### Films that contain scandium: surface energy and mean nearest-neighbour distance

UPET calculations at the PET-OMAD-S level gave the surface energy and mean nearest-neighbour distance of the 12 films that contain scandium listed here.

<table>
<tr><th>crystal</th><th>crystal structure</th><th>film</th><th>surface energy (J/m²)</th><th>mean nearest-neighbour distance (Å)</th></tr>
<tr><td>Sc4AlN5(100)</td><td>C2/m</td><td>13.6 Å</td><td>3.421</td><td>2.0864</td></tr>
<tr><td>ScN(110)</td><td>rock salt</td><td>4.7 Å</td><td>3.213</td><td>2.1710</td></tr>
<tr><td>Sc2InN3(001)</td><td>Immm</td><td>14.4 Å</td><td>2.719</td><td>2.1726</td></tr>
<tr><td>Y2ScGaN4(11-20)</td><td>R3m</td><td>4.9 Å</td><td>2.305</td><td>2.1062</td></tr>
<tr><td>YScAlN3(11-20)</td><td>P3m1</td><td>8.0 Å</td><td>2.232</td><td>2.0696</td></tr>
<tr><td>ScAlN2(11-20)</td><td>R3m</td><td>11.5 Å</td><td>1.447</td><td>1.9188</td></tr>
<tr><td>ScHf3(0001)</td><td>P6_3/mmc</td><td>5.0 Å</td><td>1.420</td><td>2.9201</td></tr>
<tr><td>ScZn3(0001)</td><td>P6_3/mmc</td><td>4.3 Å</td><td>1.268</td><td>2.6754</td></tr>
<tr><td>YSc(11-20)</td><td>WC type</td><td>10.3 Å</td><td>1.069</td><td>3.2311</td></tr>
<tr><td>YSc2InN4(100)</td><td>I4/mmm</td><td>7.0 Å</td><td>1.054</td><td>2.2476</td></tr>
<tr><td>Sc2ZnPb(110)</td><td>P4/mmm</td><td>4.9 Å</td><td>0.885</td><td>2.8164</td></tr>
<tr><td>Mg2Sc(10-10)</td><td>P6_3/mmc</td><td>5.5 Å</td><td>0.831</td><td>3.1109</td></tr>
</table>

As a rule, a higher surface energy goes with a smaller mean nearest-neighbour distance in this table. One exception: ScN(110) has a higher surface energy than ScAlN2(11-20) (3.213 J/m² against 1.447 J/m²), while its mean nearest-neighbour distance is larger (2.1710 Å against 1.9188 Å).

The largest mean nearest-neighbour distance belongs to YSc(11-20), the smallest to ScAlN2(11-20). YSc(11-20) (1.069 J/m²) and YSc2InN4(100) (1.054 J/m²) nearly match in surface energy. In mean nearest-neighbour distance they differ clearly, 3.2311 Å against 2.2476 Å.